We calculated the mean nearest-neighbour distance and ionisation energy of 10 films with (010) faces. The method was PBEsol, and the runs were done in VASP 6.6.1.

| crystal | crystal structure | film | mean nearest-neighbour distance (Å) | ionisation energy (eV) |
|---|---|---|---|---|
| Mg2SnO4(010) | Pbam | 9.8 Å | 1.9735 | 6.7 |
| ZnGeN2(010) | Pna2_1 | 12.8 Å | 1.8720 | 6.0 |
| Ta2O5(010) | Pmmn | 6.5 Å | 1.9264 | 5.6 |
| Al3AsP2(010) | Imm2 | 11.8 Å | 2.3612 | 5.5 |
| Ba2TaBiO6(010) | C2/m | 6.0 Å | 2.1074 | 5.3 |
| Ga2AsN(010) | Cm | 10.7 Å | 2.0471 | 5.3 |
| Al3InAs4(010) | Cm | 10.2 Å | 2.4647 | 5.3 |
| Al2GaInSb2P2(010) | Cm | 10.4 Å | 2.4562 | 4.7 |
| BaSn2PbS4(010) | C2/m | 4.2 Å | 2.6429 | 4.4 |
| Sr3As4(010) | Fdd2 | 4.4 Å | 2.7550 | 3.4 |

- Now compare the mean nearest-neighbour distance with the ionisation energy. Crystals whose mean nearest-neighbour distance is larger mostly have a lower ionisation energy. This is a tendency, not a strict rule.
- Al3AsP2(010) and Ga2AsN(010) break the pattern. The mean nearest-neighbour distance of Al3AsP2(010) is larger: 2.3612 Å against 2.0471 Å. But its ionisation energy is higher: 5.5 eV against 5.3 eV.
- In the table, Sr3As4(010) has the largest mean nearest-neighbour distance. That value is 2.7550 Å. At the other end sits ZnGeN2(010), with 1.8720 Å.